The Fermi velocity and maximum atomic spin moment of 6 crystals that contain nickel in this table come from LDA calculations in FLEUR MaX-R8.1.

| crystal | mean Fermi velocity (×10⁵ m/s) | max. spin moment of an atom (μB) |
|---|---|---|
| FeCoNi2 (C2/m) | 2.63 | 2.3 |
| CoNiSi (half-Heusler) | 2.24 | 0.6 |
| NiPd (R-3m) | 2.93 | 0.8 |
| FeNi3 (Cu3Au type) | 2.98 | 2.7 |
| Fe2CoNi (P4/mmm) | 2.11 | 1.7 |
| NiCu (CsCl type) | 1.92 | 0.0 |

The Fermi velocity and the maximum atomic spin moment tend to rise together: a higher Fermi velocity mostly comes with a larger maximum atomic spin moment. The trend fails for CoNiSi against Fe2CoNi. Fermi velocity: 2.24 ×10⁵ m/s and 2.11 ×10⁵ m/s. Maximum atomic spin moment: 0.6 μB and 1.7 μB. So CoNiSi has the higher Fermi velocity, yet its maximum atomic spin moment is smaller. Among the 3 crystals that contain iron, the mean maximum atomic spin moment is 2.2 μB. Among the others it is 0.5 μB. The largest maximum atomic spin moment belongs to FeNi3 (2.7 μB), the smallest to NiCu (0.0 μB).